Computed maximum shift of a host atom and outward shift of the neighbours of point defects in crystals that contain silicon

The following table covers 18 point defects in crystals that contain silicon and gives their maximum shift of a host atom and outward shift of the neighbours as calculated with PBEsol in GPAW 26.7.0.

```
crystal     crystal structure                                                     defect  max. shift of a host atom (Å)  mean outward shift of neighbours (Å)
WSiC2                  P6_3mc           Si-on-C antisite (4-fold site), cell of 32 atoms                          0.741                                 0.356
VSiC2                  P6_3mc  Si-on-C antisite (next to 3 Si and 1 V), cell of 32 atoms                          0.904                                 0.307
Si4Ge2SnC3               P3m1          Sn-on-Si antisite (site 3 of 4), cell of 30 atoms                          0.290                                 0.290
Si9Ge2C                  P3m1                 Si vacancy (site 8 of 9), cell of 47 atoms                          0.486                                 0.237
Sr2Si                    Pnma                 Sr vacancy (3-fold site), cell of 23 atoms                          0.351                                 0.194
Si4Ge5Sn                 Imm2          Sn-on-Si antisite (site 1 of 4), cell of 30 atoms                          0.183                                 0.167
TiSi2GeO8                Immm                               Si vacancy, cell of 35 atoms                          0.346                                 0.161
Si5SnC6                    Cm                  C vacancy (site 5 of 6), cell of 23 atoms                          0.066                                 0.053
HfSiC2                   P3m1                  C vacancy (site 2 of 6), cell of 35 atoms                          0.207                                 0.041
Si7Ge                      Pm          Ge-on-Si antisite (site 1 of 7), cell of 32 atoms                          0.041                                 0.040
SiGe5N8                   I-4        N vacancy (next to 2 Ge and 1 Si), cell of 27 atoms                          0.196                                −0.064
Si5GeSn2                 Cmm2                        Ge-on-Sn antisite, cell of 32 atoms                          0.131                                −0.130
Si7Ge5                     Cm                 Ge vacancy (site 4 of 5), cell of 23 atoms                          0.397                                −0.171
Si2GeC                   Pmm2                  C vacancy (site 3 of 3), cell of 31 atoms                          0.330                                −0.215
Si4SnC5                   I-4                         C-on-Si antisite, cell of 40 atoms                          0.240                                −0.233
SiGe5                    Imm2       Ge vacancy (next to 2 Ge and 2 Si), cell of 29 atoms                          0.443                                −0.380
Si2Ge5C                  P3m1                 Ge vacancy (site 2 of 5), cell of 31 atoms                          0.486                                −0.454
SiGe                   P6_3mc                 Si vacancy (site 1 of 2), cell of 31 atoms                          1.986                                −0.543
```

Across the table, the maximum shift of a host atom and the outward shift of the neighbours vary without a clear connection. At 0.356 Å, the outward shift of the neighbours of the Si-on-C antisite in WSiC2 is the largest in the set. The Si vacancy in SiGe has the smallest, −0.543 Å.